**Crystals that contain gallium: calculated band gaps**

For 13 crystals that contain gallium, the band gaps were calculated in SIESTA at the PBE level and are listed below. Prior to the calculations, each structure was relaxed with r2SCAN. Mean atomic masses were derived from the formulas, not obtained from the calculations.

```
crystal              mean atomic mass (u)  band gap (eV)
Hf5Ga3 (P6_3/mcm)                     138            0.0
Ga3InSb4 (P-43m)                      101            0.0
AlGa3Sb4 (P-43m)                       90            0.4
Zr3Ga2 (P4/mbm)                        83            0.0
Ga5In2As7 (Cm)                         79            0.2
MnGaS2I (P2/m)                         63            0.3
AgGaS2 (I-42d)                         60            1.2
GaCuW2O8 (P2)                          52            0.6
GaInO3 (R-3c)                          47            1.5
Y2Sc2Ga2InN7 (Imm2)                    44            1.1
Ga2InBN4 (P3m1)                        40            1.1
AlGa2PN2 (I-4m2)                       38            0.2
Sc2AlGaO6 (Cm)                         28            2.8
```

For the 3 entries that contain oxygen, the mean band gap comes to 1.6 eV. For the rest it is 0.5 eV. As a general tendency, a higher mean atomic mass goes with a smaller band gap in this table. Against the tendency, AgGaS2 shows a higher mean atomic mass than AlGa2PN2 (60 u vs. 38 u), while its band gap is larger (1.2 eV vs. 0.2 eV).

Calculations of this kind do not show whether all of these crystals can be made, and some exist only on paper.